### Crystals of four elements: formation energy and volume per atom

This table contains calculated values of the formation energy and volume per atom for 8 crystals of four elements. The calculations were made with vdW-DF2 in VASP.

```
crystal     structure  formation energy (eV/atom)  volume per atom (Å³)
Sr2ScNbO6       Fm-3m                       -3.53                 14.07
Sr2LaNbO6       Fm-3m                       -3.33                 16.86
Rb2Li2Br2O     I4/mmm                       -1.80                 25.73
Rb2K2Br2O      I4/mmm                       -1.78                 34.76
Cs2Rb2Br2O     I4/mmm                       -1.68                 43.35
Mg3ZnSe2S2         Pm                       -1.41                 25.07
ZrHf3Al2C2       P3m1                       -0.71                 17.60
ZrNb3Al2C2       P3m1                       -0.57                 15.98
```

The largest volume per atom in the table is found for Cs2Rb2Br2O (43.35 Å³), the smallest for Sr2ScNbO6 (14.07 Å³). For these crystals, the formation energy shows no clear dependence on the volume per atom. For the 3 crystals that contain bromine, the volume per atom averages 34.61 Å³. The remaining crystals average 17.92 Å³.